Films with (100) faces: surface energy, density of states near the Fermi level and work function

We calculated the surface energy, density of states near the Fermi level and work function of 18 films with (100) faces with PBEsol, using GPAW, and collected the results in the table.

\begin{tabular}{lrrrrr}
\hline
crystal & crystal structure & film & surface energy (J/m²) & DOS within 0.2 eV of the Fermi level (states/eV per atom) & work function (eV) \\
\hline
TaNbSe8(100) & P422 & 11.8 Å & 0.2 & 0.424 & 5.3 \\
TlCu2Te2(100) & I4/mmm & 3.9 Å & 0.3 & 0.471 & 5.0 \\
NiPtGe2(100) & Pmn2\_1 & 3.6 Å & 1.2 & 0.465 & 5.0 \\
Cu5Au2(100) & C2/m & 4.4 Å & 1.5 & 0.351 & 5.0 \\
NiPdSi2(100) & P2\_1 & 13.5 Å & 1.1 & 0.392 & 4.9 \\
WSiGe(100) & P4/nmm & 8.1 Å & 2.5 & 0.559 & 4.9 \\
BaNi2AsP(100) & I4mm & 4.0 Å & 0.9 & 0.471 & 4.5 \\
HfTa4C5(100) & C2/m & 13.7 Å & 3.9 & 0.326 & 4.5 \\
TiTaSi2Ge2(100) & C2 & 6.4 Å & 2.0 & 0.544 & 4.3 \\
Fe3Ni2Pt(100) & C2/m & 3.8 Å & 2.6 & 1.101 & 4.3 \\
WMo(100) & Cmmm & 7.9 Å & 4.1 & 1.305 & 4.2 \\
SrCu2O3(100) & Pmmn & 5.9 Å & 1.0 & 0.636 & 4.1 \\
TiMoSi2(100) & Imm2 & 9.2 Å & 2.2 & 0.547 & 3.9 \\
Zr2Ti2NbN5(100) & C2/m & 8.9 Å & 2.8 & 0.514 & 3.7 \\
Hf4CN(100) & Cmmm & 15.0 Å & 2.6 & 0.590 & 3.6 \\
ZrAg(100) & P4/nmm & 5.2 Å & 1.8 & 0.938 & 3.6 \\
YMnSi(100) & P4/nmm & 7.7 Å & 1.8 & 0.957 & 3.5 \\
ZrSi(100) & Pnma & 6.9 Å & 2.6 & 0.558 & 2.8 \\
\hline
\end{tabular}

TaNbSe8(100) has the largest work function, 5.3 eV, and ZrSi(100) the smallest, 2.8 eV. As a rule, the larger the work function, the lower the density of states near the Fermi level, though not without exceptions. Not every pair follows this. For WMo(100) and ZrSi(100) the work function is 4.2 eV and 2.8 eV, and the density of states near the Fermi level is 1.305 states/eV per atom and 0.558 states/eV per atom, so WMo(100) has the larger work function but the higher density of states near the Fermi level. The 3 crystals that contain zirconium have a mean work function of 3.4 eV, the others one of 4.5 eV.